In the table, 6 films with (11-20) faces that contain iodine are listed together with their band gap and mean nearest-neighbour distance, obtained from PBE calculations performed in Quantum ESPRESSO.

| crystal | crystal structure | film | band gap (eV) | mean nearest-neighbour distance (Å) |
|---|---|---|---|---|
| PdPtSbI(11-20) | P3m1 | 6.3 Å | 0.0 | 2.69 |
| Y3C2I(11-20) | P-3m1 | 5.6 Å | 0.0 | 2.51 |
| Cs6IClO2(11-20) | P-6m2 | 16.2 Å | 1.2 | 3.01 |
| Ca2PI(11-20) | R-3m | 17.2 Å | 1.5 | 2.93 |
| Cs2PtI3Cl3(11-20) | R3m | 4.0 Å | 1.6 | 2.72 |
| CuAuI2(11-20) | P3m1 | 8.9 Å | 1.9 | 2.55 |

When the band gap is compared with the mean nearest-neighbour distance across the table, no systematic trend emerges.